**Calculated volume per atom, Debye temperature and longitudinal speed of sound of crystals of space group I-4**

In what follows, 11 crystals of space group I-4 are compared by their volume per atom, Debye temperature and longitudinal speed of sound, all calculated with PBEsol in the unnamed plane-wave code.

| crystal | volume per atom (Å³) | elastic Debye temperature (K) | longitudinal speed of sound (km/s) |
|---|---|---|---|
| BeCu2GeTe4 | 25.00 | 250.05 | 4.04 |
| Al4GaAs5 | 22.81 | 368.92 | 5.58 |
| Al5AsP4 | 20.91 | 492.57 | 7.35 |
| HfSi4C5 | 11.28 | 669.42 | 8.16 |
| NaGa2AgTe4 | 31.68 | 133.89 | 3.04 |
| Sc2CuAgS4 | 21.62 | 193.10 | 4.75 |
| GaInAg2Se4 | 25.76 | 191.07 | 3.70 |
| Al5AsN4 | 12.26 | 703.50 | 8.73 |
| GaAgSiSe4 | 24.56 | 214.25 | 3.45 |
| Li2BeSnS4 | 19.36 | 339.59 | 5.10 |
| GaAuSiSe4 | 24.16 | 206.71 | 3.31 |

Where the longitudinal speed of sound is higher, the volume per atom is usually smaller. Against this tendency, BeCu2GeTe4 has a higher longitudinal speed of sound than GaAuSiSe4 (4.04 km/s against 3.31 km/s) but a larger volume per atom (25.00 Å³ against 24.16 Å³). On average, the volume per atom is 25.79 Å³ for the 5 crystals that contain gallium, against 18.41 Å³ for the rest.